This table brings together the effective hole mass, elastic constant C44, mean nearest-neighbour distance and Debye temperature of 13 crystals of space group P3m1. The numbers come from calculations with PBE in VASP.

| crystal | hole mass (mₑ) | C44 (GPa) | mean nearest-neighbour distance (Å) | elastic Debye temperature (K) |
|---|---|---|---|---|
| B3SbAsP | 0.252 | 100.97 | 2.050 | 637.0 |
| Al2Ga3InP6 | 0.322 | 39.48 | 2.393 | 419.9 |
| Al4As3P | 0.304 | 33.02 | 2.442 | 406.9 |
| Al2Ga4As3P3 | 0.199 | 35.83 | 2.421 | 386.7 |
| Al2InAsP2 | 0.219 | 32.62 | 2.450 | 374.2 |
| Zn2BeSeS2 | 0.366 | 30.70 | 2.257 | 361.9 |
| Zn2BeHgS4 | 0.575 | 26.44 | 2.290 | 300.0 |
| Al2In4As3P3 | 0.120 | 25.99 | 2.523 | 298.5 |
| Mg2SeS | 0.652 | 16.42 | 2.498 | 294.6 |
| GdLuO3 | 0.899 | 74.86 | 2.263 | 275.9 |
| Mg3HgSeS3 | 0.337 | 15.12 | 2.507 | 245.9 |
| Zn3Te2Se | 0.177 | 20.76 | 2.578 | 231.5 |
| MgCd2Te2Se | 0.221 | 11.99 | 2.732 | 176.0 |

The highest elastic constant C44 belongs to B3SbAsP and the lowest elastic constant C44 to MgCd2Te2Se, with 100.97 GPa and 11.99 GPa respectively. As a rule, though not without exceptions, a crystal with a higher elastic constant C44 in this table has a smaller mean nearest-neighbour distance. Compare Al2Ga3InP6 with Zn2BeSeS2: the elastic constant C44 is higher for Al2Ga3InP6 (39.48 GPa against 30.70 GPa), while the mean nearest-neighbour distance is larger (2.393 Å against 2.257 Å). Of all the crystals, 3 contain magnesium. Their mean elastic constant C44 is 14.51 GPa, against 42.07 GPa for the remaining ones.